### Computed volume per atom and band gap of crystals of three elements

For 7 crystals of three elements, the volume per atom and band gap given below were computed with SIESTA at the PBEsol+D3 level.

```
crystal   structure  volume per atom (Å³)  band gap (eV)
InAlSb2         R3m                  31.7            0.5
K3CdH5       I4/mcm                  17.5            3.4
Al2InAs3       P3m1                  24.6            1.0
CdCO3          R-3c                  11.2            2.9
In2SbAs       P-4m2                  31.3            0.0
MgZn2O3        Imm2                  11.8            1.6
LaAlO3         R-3c                  10.7            3.8
```

- Among the crystals considered, LaAlO3 has the largest band gap (3.8 eV), while In2SbAs has the smallest (0.0 eV).
- With some exceptions, the crystals with a larger band gap show a smaller volume per atom.
- One departure from the trend concerns InAlSb2 and In2SbAs: the band gap of InAlSb2 is larger (0.5 eV versus 0.0 eV), yet its volume per atom (31.7 Å³) is larger than that of In2SbAs (31.3 Å³).
- The mean band gap is 0.5 eV for the 3 crystals that contain indium and 2.9 eV for all others.